## Values of bulk modulus and maximum zone-centre phonon frequency without LO shift in a set of crystals of three elements

For 6 crystals of three elements, the bulk modulus and maximum zone-centre phonon frequency without LO shift were calculated with revPBE+D3 using SIESTA 5.4.2, and the results are collected below.

| crystal | structure | bulk modulus (GPa) | max. phonon at Γ, no LO shift (cm⁻¹) |
|---|---|---|---|
| Zn2CdTe3 | C222_1 | 47.30 | 196.09 |
| GaIn2Sb3 | I-4m2 | 45.48 | 205.82 |
| MgSiAs2 | I-42d | 63.04 | 403.38 |
| Al5BiP4 | I-4 | 76.59 | 433.30 |
| Sr2CaO3 | P-3m1 | 91.27 | 470.60 |
| MgSiN2 | I-42d | 175.35 | 875.10 |

- The highest maximum zone-centre phonon frequency without LO shift in the table belongs to MgSiN2 (875.10 cm⁻¹), the lowest maximum zone-centre phonon frequency without LO shift to Zn2CdTe3 (196.09 cm⁻¹).
- Crystals with a higher maximum zone-centre phonon frequency without LO shift tend to have a higher bulk modulus as well.
- Compared with Zn2CdTe3, GaIn2Sb3 has a higher maximum zone-centre phonon frequency without LO shift (205.82 cm⁻¹ versus 196.09 cm⁻¹) and yet a lower bulk modulus (45.48 GPa versus 47.30 GPa).